For this report I calculated the maximum atomic spin moment and gap between filled and empty levels of 12 point defects in crystals that contain oxygen with PBE+U, using SIESTA, and the results are collected in the table. For the geometry of each crystal I used structures relaxed earlier with PBEsol.

\begin{tabular}{lrrrr}
\hline
crystal & crystal structure & defect & max. spin moment of an atom (μB) & gap between filled and empty levels (eV) \\
\hline
Li4GeO4 & Cmcm & Al-doped, cell of 36 atoms & 0.22 & 0.00 \\
ZrHf2TiO8 & P-42m & Ta-doped, cell of 48 atoms & 0.51 & 0.18 \\
ZrHfO4 & I4\_1/a & Ta-doped, cell of 24 atoms & 0.63 & 0.00 \\
HfTiO4 & P2\_12\_12 & Ti vacancy, cell of 23 atoms & 0.67 & 0.00 \\
CaCO3 & R-3c & 16.7\% Cu & 0.73 & 1.97 \\
LaScO3 & Pnma & 12.5\% Ti & 0.82 & 1.63 \\
ZrTiO4 & Pmc2\_1 & Ti interstitial, cell of 25 atoms & 1.14 & 0.46 \\
K2NiO2 & I4/mmm & P-doped, −1\% biaxial strain in the (001) plane, cell of 25 atoms & 1.40 & 0.00 \\
CuAuO & Cmme & Co-doped, cell of 24 atoms & 2.21 & 0.00 \\
CrHO2 & Cm & Cr vacancy, cell of 31 atoms & 2.85 & 0.12 \\
ZrTi2Pb3O9 & Pm & Fe-doped, cell of 30 atoms & 3.53 & 0.58 \\
Ca3MnO4 & C2/m & 8.33\% Sc, +0.5\% biaxial strain in the (010) plane & 4.54 & 0.00 \\
\hline
\end{tabular}

Of all the crystals in the table, Ca3MnO4 with 8.33% Sc has the largest maximum atomic spin moment (4.54 μB) and Al-doped Li4GeO4 the smallest (0.22 μB). The gap between filled and empty levels and the maximum atomic spin moment do not seem to be related in any clear way here. The mean maximum atomic spin moment is 0.60 μB among the 3 crystals that contain hafnium and 1.94 μB among those that do not.